The table below lists the maximum atomic spin moment and maximum gap near the Fermi level of 12 point defects in crystals that contain lithium, which I calculated with LDA in SIESTA 5.4.2. The structures used here are those obtained from an earlier relaxation with r2SCAN.

| crystal | crystal structure | defect | max. spin moment of an atom (μB) | max. gap near the Fermi level (eV) |
|---|---|---|---|---|
| LiNbO3 | R3c | Sb-doped, cell of 40 atoms | 0.00 | 1.78 |
| LiHS | Pmc2_1 | P-doped, cell of 24 atoms | 0.65 | 2.13 |
| NaLiSiH6 | F-43m | H vacancy, cell of 35 atoms | 0.30 | 0.87 |
| BaLiF3 | cubic perovskite | F vacancy, cell of 39 atoms | 0.16 | 5.51 |
| LiF | rock salt | Li vacancy, cell of 31 atoms | 0.09 | 9.06 |
| LiIO3 | P6_3 | Sn-doped, cell of 30 atoms | 0.20 | 2.37 |
| LiGaTe2 | I-42d | Ge-doped, cell of 40 atoms | 0.15 | 0.80 |
| LiHF2 | R-3m | O-doped, cell of 32 atoms | 0.81 | 6.60 |
| LiTaO3 | R3c | Sc-doped, cell of 40 atoms | 0.00 | 3.42 |
| LiGaS2 | Pna2_1 | Li-on-S antisite (site 1 of 2), cell of 32 atoms | 0.23 | 1.47 |
| Li2O | antifluorite | P-doped, cell of 48 atoms | 0.51 | 2.99 |
| LiGe2N3 | Cmc2_1 | C-doped, cell of 36 atoms | 0.59 | 1.83 |

Of the crystals in the table, the Li vacancy in LiF has the largest maximum gap near the Fermi level (9.06 eV) and Ge-doped LiGaTe2 the smallest (0.80 eV). In this table I see no clear relation between the maximum atomic spin moment and the maximum gap near the Fermi level. Of the crystals in the table, 3 contain fluorine. Their mean maximum gap near the Fermi level is 7.06 eV, while that of the others is 1.96 eV.